Computed bulk modulus, maximum zone-centre phonon frequency without LO shift and Poisson's ratio of crystals that contain phosphorus

The following table gives the bulk modulus, maximum zone-centre phonon frequency without LO shift and Poisson's ratio of 12 crystals that contain phosphorus. The values are results of PET-OMat-S calculations carried out in UPET.

```
crystal             bulk modulus (GPa)  max. phonon at Γ, no LO shift (cm⁻¹)  Poisson's ratio
Ga4Sb2PN (R3m)                    56.2                                 559.0            0.405
Ag2As2PBr (Pmn2_1)                36.4                                 301.7            0.397
Cd2PCl (P3m1)                     24.6                                 290.9            0.320
NaBiP2Se6 (P2_1)                  16.6                                 478.1            0.276
CsCd4P3 (P4/mmm)                  26.9                                 247.5            0.272
Ga2In4As3P3 (Cm)                  56.5                                 324.9            0.266
Al4SbAsP2 (Cm)                    67.6                                 414.4            0.259
Ga2InAsP2 (P3m1)                  63.6                                 348.0            0.254
TaVP2 (Imm2)                     177.4                                 383.9            0.250
NbSiP (P4/nmm)                   172.7                                 439.7            0.240
VMoP2 (P3m1)                     184.7                                 450.1            0.215
B4SbAsP2 (R3m)                   129.4                                 771.5            0.165
```

The bulk modulus ranges from 16.6 GPa for NaBiP2Se6 to 184.7 GPa for VMoP2. The Poisson's ratio and the bulk modulus broadly run against each other: crystals whose Poisson's ratio is higher mostly have a lower bulk modulus. The tendency fails for Ga4Sb2PN relative to NaBiP2Se6: the Poisson's ratio is higher for Ga4Sb2PN (0.405, as against 0.276), whereas the bulk modulus is higher (56.2 GPa, as against 16.6 GPa). The Poisson's ratio hardly separates Ga2InAsP2 (0.254) from TaVP2 (0.250), yet the bulk modulus does, at 63.6 GPa and 177.4 GPa.